Table of volumes per atom for crystals of space group P-42m

The volumes per atom in this table were calculated for 17 crystals of space group P-42m with PET-OMat-S+D3(BJ). The calculations were run in UPET. The column for mean atomic mass needs no calculation, since it follows from the chemical formula.

```json
[
  {"crystal": "AlGa2BN4", "volume per atom (Å³)": 9.638, "mean atomic mass (u)": 29.2},
  {"crystal": "Zr2HfTiO8", "volume per atom (Å³)": 10.852, "mean atomic mass (u)": 44.7},
  {"crystal": "Ga5CuS8", "volume per atom (Å³)": 20.181, "mean atomic mass (u)": 47.8},
  {"crystal": "Al4SbAs2P", "volume per atom (Å³)": 23.579, "mean atomic mass (u)": 51.3},
  {"crystal": "Al4Sb2AsP", "volume per atom (Å³)": 25.086, "mean atomic mass (u)": 57.2},
  {"crystal": "ZrHf3O8", "volume per atom (Å³)": 11.094, "mean atomic mass (u)": 62.9},
  {"crystal": "Zn4TeSe2S", "volume per atom (Å³)": 23.159, "mean atomic mass (u)": 72.4},
  {"crystal": "Ga5CuSe8", "volume per atom (Å³)": 23.436, "mean atomic mass (u)": 74.6},
  {"crystal": "AlGaIn2As4", "volume per atom (Å³)": 25.574, "mean atomic mass (u)": 78.3},
  {"crystal": "Cd4TeSe2S", "volume per atom (Å³)": 29.212, "mean atomic mass (u)": 95.9},
  {"crystal": "Au2WS4", "volume per atom (Å³)": 24.256, "mean atomic mass (u)": 100.9},
  {"crystal": "In4Sb2AsP", "volume per atom (Å³)": 30.942, "mean atomic mass (u)": 101.1},
  {"crystal": "Cd4Te2SeS", "volume per atom (Å³)": 30.652, "mean atomic mass (u)": 102.0},
  {"crystal": "Ga5CuTe8", "volume per atom (Å³)": 29.420, "mean atomic mass (u)": 102.4},
  {"crystal": "CdHg3Br8", "volume per atom (Å³)": 33.194, "mean atomic mass (u)": 112.8},
  {"crystal": "Ag2HgI4", "volume per atom (Å³)": 36.419, "mean atomic mass (u)": 132.0},
  {"crystal": "Hg4TeSe2S", "volume per atom (Å³)": 29.970, "mean atomic mass (u)": 140.0}
]
```

- Ag2HgI4 shows the largest volume per atom in the table (36.419 Å³), while the smallest belongs to AlGa2BN4 (9.638 Å³).
- Taken as a whole, the table shows a tendency for the mean atomic mass to be higher in crystals whose volume per atom is larger.
- Al4Sb2AsP goes against this trend. Its volume per atom is larger than that of Ga5CuSe8, 25.086 Å³ against 23.436 Å³. Yet its mean atomic mass is lower, 57.2 u against 74.6 u.
- For the 3 crystals in the table that contain mercury, the mean volume per atom comes to 33.194 Å³. The remaining crystals have a mean of 22.649 Å³.
- The series Ga5CuS8 20.181 Å³, Ga5CuSe8 23.436 Å³, Ga5CuTe8 29.420 Å³ replaces one element by the next heavier one in its group, and the volume per atom increases each time.